# Worked example: mean nearest-neighbour distance, band gap and surface energy of films that contain bismuth

For this exercise we take 9 films that contain bismuth and tabulate their mean nearest-neighbour distance, band gap and surface energy. Every value was calculated with r2SCAN, using VASP 6.6.1.

<table>
<tr><th>crystal</th><th>crystal structure</th><th>film</th><th>mean nearest-neighbour distance (Å)</th><th>band gap (eV)</th><th>surface energy (J/m²)</th></tr>
<tr><td>NaBiF4(11-20)</td><td>R-3m</td><td>6.0 Å</td><td>2.2534</td><td>4.2</td><td>0.385</td></tr>
<tr><td>Bi2SeO2(101)</td><td>I4/mmm</td><td>7.4 Å</td><td>2.3025</td><td>2.2</td><td>0.430</td></tr>
<tr><td>CuBiSeO(100)</td><td>P4/nmm</td><td>3.9 Å</td><td>2.2241</td><td>0.6</td><td>0.443</td></tr>
<tr><td>BiVO4(001)</td><td>I4_1/a</td><td>11.6 Å</td><td>1.8232</td><td>2.5</td><td>0.457</td></tr>
<tr><td>Al3BiSbAs(11-20)</td><td>P3m1</td><td>4.3 Å</td><td>2.5320</td><td>1.8</td><td>0.470</td></tr>
<tr><td>NbSi2BiO8(100)</td><td>I-4m2</td><td>6.8 Å</td><td>1.7144</td><td>2.5</td><td>0.572</td></tr>
<tr><td>KBiS2(11-20)</td><td>R-3m</td><td>6.2 Å</td><td>2.8614</td><td>1.0</td><td>0.584</td></tr>
<tr><td>Ca4Bi2O(100)</td><td>I4/mmm</td><td>11.8 Å</td><td>2.6984</td><td>0.0</td><td>0.957</td></tr>
<tr><td>TiCoBi(110)</td><td>half-Heusler</td><td>8.4 Å</td><td>2.4107</td><td>0.4</td><td>1.513</td></tr>
</table>

Crystals with a higher surface energy tend, on the whole, to have a smaller band gap. This does not hold for every pair. Although the surface energy of NbSi2BiO8(100) (0.572 J/m²) is higher than that of CuBiSeO(100) (0.443 J/m²), the band gap of NbSi2BiO8(100) is larger: 2.5 eV against 0.6 eV. Of all the crystals listed, TiCoBi(110) has the highest surface energy (1.513 J/m²) and NaBiF4(11-20) the lowest (0.385 J/m²).